# Maximum atomic spin moments of crystals of three elements from calculation

Calculations with PBE in FLEUR MaX-R8.1 supplied the maximum atomic spin moments shown here for 9 crystals of three elements. Unlike the other columns, the mean atomic mass comes directly from the formula, not from calculation.

```
crystal            max. spin moment of an atom (μB)  mean atomic mass (u)
Gd3InC (Pm-3m)                                6.977                119.72
LiErO2 (I4_1/amd)                             2.818                 51.55
NaNdO2 (I4_1/amd)                             3.018                 49.81
HfVO4 (P-4m2)                                 0.962                 48.90
CoNiPd (P3m1)                                 1.914                 74.68
Na4IrO4 (I4/m)                                1.480                 38.69
Mn2TeSe (P3m1)                                4.396                 79.11
CoNiCu2 (P2/c)                                1.707                 61.18
Fe3W3Ge2 (Pmmm)                               2.260                108.04
```

Gd3InC has the largest maximum atomic spin moment in the table, at 6.977 μB, and HfVO4 the smallest, at 0.962 μB. Maximum atomic spin moment and mean atomic mass tend to rise together here: where the maximum atomic spin moment is larger, the mean atomic mass is usually higher too. NaNdO2 and CoNiPd run against this tendency: NaNdO2 has the larger maximum atomic spin moment of the two (3.018 μB against 1.914 μB), yet its mean atomic mass is lower (49.81 u against 74.68 u).